Calculated with PBE in VASP, the band gap and mean nearest-neighbour distance of 12 crystals that contain oxygen are collected in the table below. Unlike the other columns, the mean atomic mass comes directly from the formula.

```
crystal	structure	band gap (eV)	mean nearest-neighbour distance (Å)	mean atomic mass (u)
PbCO4	P4/nbm	0.000	1.586	47
HfWO5	Pc	0.940	1.892	63
K2Si2Sn2O7	P-3m1	2.731	1.921	37
Ta6O13	C2/m	0.000	1.938	68
Hg3SiO5	P4/nmm	0.000	1.945	79
Zn2CuSnO4	C2/m	0.000	1.956	47
SiSb12O20	I23	2.367	1.965	55
ZrTiO4	Pmmn	2.257	1.989	34
CaZn2CdO4	Amm2	0.861	2.058	43
ZrNbO4	P-4m2	0.000	2.060	41
ZrHfTaO6	P-3m1	0.000	2.177	61
HfSO	P2_13	2.875	2.244	76
```

Of all entries, HfSO has the largest mean nearest-neighbour distance, at 2.244 Å, and PbCO4 the smallest, at 1.586 Å. In these data, band gap and mean nearest-neighbour distance do not appear to be related in any clear way.